## Young's modulus and volume per atom for a set of crystals of three elements

SevenNet calculations at the SevenNet-0 level gave the Young's modulus and volume per atom of 9 crystals of three elements shown in the table. The column of mean atomic mass is derived from the formula of each crystal rather than calculated.

| crystal | structure | Young's modulus (GPa) | volume per atom (Å³) | mean atomic mass (u) |
|---|---|---|---|---|
| W2MoN3 | Imm2 | 267.69 | 10.39 | 84 |
| Zn4Se3S | P-43m | 63.05 | 22.76 | 66 |
| CaMgTe4 | P2_1/c | 17.07 | 32.84 | 96 |
| Zr2NbO6 | I4/mmm | 214.08 | 11.10 | 41 |
| Co6Ag5Ru3 | P3m1 | 105.85 | 14.16 | 85 |
| ZrNiO3 | R-3 | 148.88 | 11.77 | 40 |
| LiIr2Si | Heusler | 178.08 | 12.32 | 105 |
| TlPbBr3 | Pnma | 12.00 | 35.85 | 130 |
| NbRe2Mo | C2/m | 118.36 | 16.03 | 140 |

The Young's modulus ranges from 12.00 GPa for TlPbBr3 to 267.69 GPa for W2MoN3. For most crystals in the table, a larger volume per atom corresponds to a lower Young's modulus. LiIr2Si has a larger volume per atom than ZrNiO3 (12.32 Å³ against 11.77 Å³), but its Young's modulus is higher (178.08 GPa against 148.88 GPa).